I ran SevenNet-l3i5 calculations in SevenNet for 12 crystals that contain cobalt and collected their elastic constant C11, formation energy, elastic constant C12 and density in the table below.

\begin{tabular}{lrrrr}
\hline
crystal & C11 (GPa) & formation energy (eV/atom) & C12 (GPa) & density (g/cm³) \\
\hline
Ti3Co3Si2Ge (P-62m) & 226 & -0.7518 & 108 & 6.3 \\
HfCoPt6 (P4/mmm) & 310 & -0.5887 & 198 & 18.7 \\
Co3WSi4 (R3) & 291 & -0.4646 & 165 & 8.1 \\
Al8CoNi3 (P4/mmm) & 147 & -0.4244 & 86 & 4.1 \\
CoRu3Si8 (Pm-3m) & 136 & -0.3655 & 151 & 5.5 \\
YCo3NiB (P6/mmm) & 236 & -0.3612 & 144 & 7.5 \\
Al2Co3Rh3 (P-6m2) & 262 & -0.3242 & 168 & 8.7 \\
CoWSi4 (P4/mmm) & 186 & -0.2816 & 173 & 6.8 \\
Nb2Co9Mo (R3m) & 308 & -0.1515 & 194 & 9.4 \\
Co7W (P4/mmm) & 283 & -0.0436 & 179 & 10.8 \\
MnFeCo3Ni3 (P4mm) & 183 & -0.0126 & 111 & 8.8 \\
CoMo2 (fluorite) & 173 & 0.5802 & 211 & 8.8 \\
\hline
\end{tabular}

Sorting by elastic constant C11 roughly sorts by density too, since higher elastic constants C11 tend to come with higher densities. I note YCo3NiB against CoMo2 as an exception: the elastic constant C11 is 236 GPa vs. 173 GPa, so the elastic constant C11 of YCo3NiB is higher, while its density, 7.5 g/cm³, is lower than the 8.8 g/cm³ I get for CoMo2. Similar elastic constant C11 does not mean similar density here: HfCoPt6 (310 GPa, 18.7 g/cm³) and Nb2Co9Mo (308 GPa, 9.4 g/cm³). I get the highest elastic constant C11 for HfCoPt6, at 310 GPa, and the lowest elastic constant C11 for CoRu3Si8, at 136 GPa.